Maximum atomic spin moment, density of states near the Fermi level and degree of spin polarisation near the Fermi level of crystals that contain cobalt

This covers 11 crystals that contain cobalt. For each one the table gives maximum atomic spin moment, density of states near the Fermi level and degree of spin polarisation near the Fermi level, calculated with BEEF-vdW in VASP 6.6.1. Before these runs, the structures were relaxed with a different method, PBEsol.

```
crystal            max. spin moment of an atom (μB)  DOS within 0.2 eV of the Fermi level (states/eV per atom)  degree of spin polarisation (%)
GaCo4Ni3 (P4/mmm)                              1.56                                                        1.2                             66.7
Co5Cu3 (R-3m)                                  1.64                                                        1.1                             74.7
CrFeCoGe (F-43m)                               1.72                                                        0.7                             97.7
Co3Ni2 (P-3m1)                                 1.66                                                        1.1                             73.8
Ti2Co (I4/mmm)                                 0.46                                                        0.8                              6.7
MnAlCo2 (Heusler)                              2.64                                                        0.5                             79.2
Co5Ni4 (I4/mmm)                                1.66                                                        1.0                             71.4
Fe3Co2 (I4/mmm)                                2.71                                                        0.7                             63.2
GaFe3Co4 (P4/mmm)                              2.78                                                        0.5                             36.9
Co3Pd2 (P-3m1)                                 1.80                                                        1.0                             45.7
CoNi (WC type)                                 1.66                                                        1.0                             72.4
```

Ti2Co has the smallest maximum atomic spin moment here, 0.46 μB. At the other end is GaFe3Co4, with 2.78 μB. Crystals with a larger maximum atomic spin moment mostly have a lower density of states near the Fermi level. It's a tendency, not a rule. Ti2Co and Co3Ni2 are a counterexample. With 1.66 μB against 0.46 μB, Co3Ni2 has the larger maximum atomic spin moment. But its density of states near the Fermi level is higher: 1.1 states/eV per atom, against 0.8 states/eV per atom for Ti2Co. Group the crystals by whether they contain iron. The 3 that do have a mean maximum atomic spin moment of 2.40 μB. The others come to 1.64 μB.